Comparing density and lattice parameter a across crystals of the CsCl type

Below, the table shows the density and lattice parameter a of 15 crystals of the CsCl type, as we calculate them with PBE in VASP.

| crystal | density (g/cm³) | a (Å) |
|---|---|---|
| LiAu | 11.1 | 3.12 |
| WP | 13.0 | 3.02 |
| MgB | 2.4 | 2.89 |
| NbTe | 9.1 | 3.43 |
| InH | 6.0 | 3.19 |
| AgO | 8.6 | 2.89 |
| SrB | 3.8 | 3.51 |
| NaAl | 1.8 | 3.61 |
| GaIr | 15.2 | 3.06 |
| YSb | 6.3 | 3.81 |
| SbI | 6.8 | 3.94 |
| AsI | 6.5 | 3.72 |
| ZnH | 5.5 | 2.71 |
| BTe | 6.8 | 3.23 |
| InAg | 8.5 | 3.51 |

Of all the crystals here, SbI shows the largest lattice parameter a, at 3.94 Å, while ZnH shows the smallest lattice parameter a, at 2.71 Å. The density does not follow the lattice parameter a in any clear way here. The densities may be slightly too low, since PBE usually gives volumes a little larger than measured.